Calculated work function and density of states near the Fermi level for films that contain germanium

The following 10 films that contain germanium were calculated with rev-vdW-DF2 in VASP, and the table reports their work function and density of states near the Fermi level. Structural relaxation was carried out beforehand with PBE, and the resulting structures were used without further change.

| crystal | crystal structure | film | work function (eV) | DOS within 0.2 eV of the Fermi level (states/eV per atom) |
|---|---|---|---|---|
| Ge3Se2O4(001) | – | 9 Å, Se at the surface | 5.16 | 0.362 |
| NiPdGe(100) | P4/nmm | 9.1 Å | 4.89 | 0.381 |
| Ge3S2O4(001) | – | 9 Å, S at the surface | 4.82 | 0.082 |
| Pd2SiGe(100) | Pmn2_1 | 5.2 Å | 4.76 | 0.369 |
| Ni3Si2Ge(001) | – | 8 Å, Ge at the surface | 4.75 | 0.386 |
| RhGe(001) | Pnma | 9.7 Å | 4.72 | 0.554 |
| CoNiGe2(010) | Pmc2_1 | 17.9 Å | 4.66 | 0.398 |
| HfPtGe2(100) | Pmn2_1 | 7.7 Å | 4.59 | 0.647 |
| W3Si4Ge2(010) | Fmm2 | 20.8 Å | 4.57 | 0.437 |
| Zr2SiGe(010) | P2_1/m | 3.9 Å | 4.10 | 0.715 |

- Crystals with a higher density of states near the Fermi level tend to have a smaller work function, although the trend is not without exceptions.
- The trend does not hold for Ge3Se2O4(001) and Ge3S2O4(001). Although the density of states near the Fermi level of Ge3Se2O4(001) is higher (0.362 states/eV per atom compared with 0.082 states/eV per atom), its work function of 5.16 eV is larger than the 4.82 eV of Ge3S2O4(001).
- The highest density of states near the Fermi level in the table belongs to Zr2SiGe(010) (0.715 states/eV per atom), and the lowest to Ge3S2O4(001) (0.082 states/eV per atom).